The rows hold 7 crystals that contain nitrogen. Their effective hole mass, effective electron mass and minimum direct gap are calculated values, obtained with revPBE in FLEUR. Before these calculations, each structure was relaxed with PBE. The mean atomic masses need no calculation. The formulas fix them.

```
crystal          mean atomic mass (u)  hole mass (mₑ)  electron mass (mₑ)  minimum direct gap (eV)
BaZnNF (P4/nmm)                    59             0.9                0.33                     1.62
ScInN2 (R-3m)                      47             0.4                0.71                     2.33
InAlN2 (P3m1)                      42             0.4                0.14                     0.93
GaN (wurtzite)                     42             0.4                0.16                     1.76
Sc3InN4 (Cmmm)                     38             0.4                0.31                     0.83
Sc3InN4 (C2/m)                     38             0.6                0.48                     1.47
InB3N4 (P-43m)                     25             1.0                0.86                     3.43
```

InB3N4 has the largest minimum direct gap in the table, 3.43 eV. Sc3InN4 (Cmmm) has the smallest minimum direct gap, 0.83 eV. Sort the rows by effective electron mass, and the minimum direct gap mostly rises along with it. One exception is Sc3InN4 (C2/m). Its effective electron mass is larger than that of GaN, 0.48 mₑ against 0.16 mₑ. Yet its minimum direct gap is smaller, 1.47 eV against 1.76 eV.